Calculated density and elastic constant C11 of crystals of space group R3m that contain silicon

The following values of the density and elastic constant C11 refer to 8 crystals of space group R3m that contain silicon and were obtained from MACE-MPA-0 calculations performed with MACE.

| crystal | density (g/cm³) | C11 (GPa) |
|---|---|---|
| Li2CdSi2Sn | 4.08 | 78.38 |
| ZrCoSi2Ge2 | 5.90 | 159.30 |
| Li4ZnAg2Si | 4.62 | 103.36 |
| HfCoSi2Ge2 | 7.47 | 162.51 |
| SiGe2Pb | 5.97 | 70.99 |
| TiSi4C5 | 3.29 | 379.21 |
| TiCoSi2Ge2 | 5.50 | 161.38 |
| Ni2MoSi3 | 5.93 | 220.21 |

Comparing the elastic constant C11 with the density across the table reveals no evident trend. For HfCoSi2Ge2 and TiCoSi2Ge2 the elastic constant C11 is nearly identical (162.51 GPa and 161.38 GPa), while the density differs noticeably (7.47 g/cm³ and 5.50 g/cm³). The calculations do not show that every one of these crystals can be produced, and a number of them are purely hypothetical.